This table holds the minimum direct gap, ionisation energy and mean nearest-neighbour distance that I calculated for 16 films with (010) faces. The calculations were done with PBE in GPAW.

\begin{tabular}{lrrrrr}
\hline
crystal & crystal structure & film & minimum direct gap (eV) & ionisation energy (eV) & mean nearest-neighbour distance (Å) \\
\hline
ZnSiN2(010) & Pna2\_1 & 9.5 Å & 2.596 & 6.060 & 1.7921 \\
CsRbLu2Se4(010) & C2/m & 4.2 Å & 2.487 & 4.929 & 2.9292 \\
Na2S(010) & Pnma & 6.5 Å & 1.806 & 4.122 & 2.6693 \\
Zn2CdSe2S(010) & Cm & 8.1 Å & 1.768 & 5.811 & 2.3941 \\
Ga2In3As5(010) & Cm & 4.2 Å & 1.672 & 5.153 & 2.5202 \\
BaAg2SnSe4(010) & I222 & 7.7 Å & 1.535 & 5.627 & 2.6398 \\
GeSnS2(010) & Cm & 7.9 Å & 1.225 & 4.771 & 2.5038 \\
Cd3TeSeS(010) & Imm2 & 8.8 Å & 1.165 & 5.425 & 2.6110 \\
Pb5Se2S3(010) & Immm & 12.2 Å & 1.159 & 4.485 & 2.8026 \\
SnS(010) & Pnma & 6.0 Å & 1.007 & 5.131 & 2.5084 \\
ZnSnAsP(010) & Cc & 8.2 Å & 0.943 & 5.044 & 2.4403 \\
Zn2CdO3(010) & Imm2 & 10.2 Å & 0.816 & 6.099 & 1.9843 \\
HfGeO4(010) & Cmmm & 10.0 Å & 0.781 & 6.947 & 1.9632 \\
Ge5Te3SeS(010) & Cm & 6.2 Å & 0.761 & 4.976 & 2.5732 \\
GaInAs2(010) & Cm & 6.3 Å & 0.748 & 4.963 & 2.5383 \\
Al3AsP2(010) & Imm2 & 5.9 Å & 0.626 & 5.345 & 2.3769 \\
\hline
\end{tabular}

As a rule, the mean nearest-neighbour distance is smaller where the ionisation energy is higher, though not in every case. An exception is BaAg2SnSe4(010): its ionisation energy (5.627 eV) is higher than that of GeSnS2(010) (4.771 eV), yet its mean nearest-neighbour distance (2.6398 Å) is larger than that of GeSnS2(010) (2.5038 Å). I record a further deviation for Cd3TeSeS(010) relative to ZnSnAsP(010): the ionisation energy of Cd3TeSeS(010) (5.425 eV) is higher than that of ZnSnAsP(010) (5.044 eV), whereas the mean nearest-neighbour distance of Cd3TeSeS(010) (2.6110 Å) is larger than that of ZnSnAsP(010) (2.4403 Å). Of all the crystals, CsRbLu2Se4(010) has the largest mean nearest-neighbour distance, at 2.9292 Å, and ZnSiN2(010) has the smallest, at 1.7921 Å.